# Crystals that contain oxygen: net spin moment per atom and degree of spin polarisation near the Fermi level

Here are net spin moment per atom and degree of spin polarisation near the Fermi level for 7 crystals that contain oxygen. None of these are measured. They were calculated with LDA in GPAW 26.7.0. The mean atomic mass is not a calculated result. It follows from the formula.

```
crystal    structure  net moment per atom (μB)  degree of spin polarisation (%)  mean atomic mass (u)
CoGeBi2O6         R3                     0.300                            99.96                    65
Fe2O3           R-3c                     0.399                            98.25                    32
HfTiNbO6        P3m1                     0.109                            79.46                    46
SrCaVO4         I4mm                     0.113                            71.78                    35
CoO        rock salt                     1.085                            65.65                    37
VWO5            Amm2                     0.086                            59.61                    45
Sr2MnCoO6     P4/mmm                     0.485                            17.13                    39
```

The degree of spin polarisation near the Fermi level ranges from 17.13 % for Sr2MnCoO6 to 99.96 % for CoGeBi2O6. Is mean atomic mass related to degree of spin polarisation near the Fermi level in this table? Not in any clear way. CoGeBi2O6 and Fe2O3 have nearly the same degree of spin polarisation near the Fermi level: 99.96 % and 98.25 %. Their mean atomic mass differs clearly: 65 u against 32 u.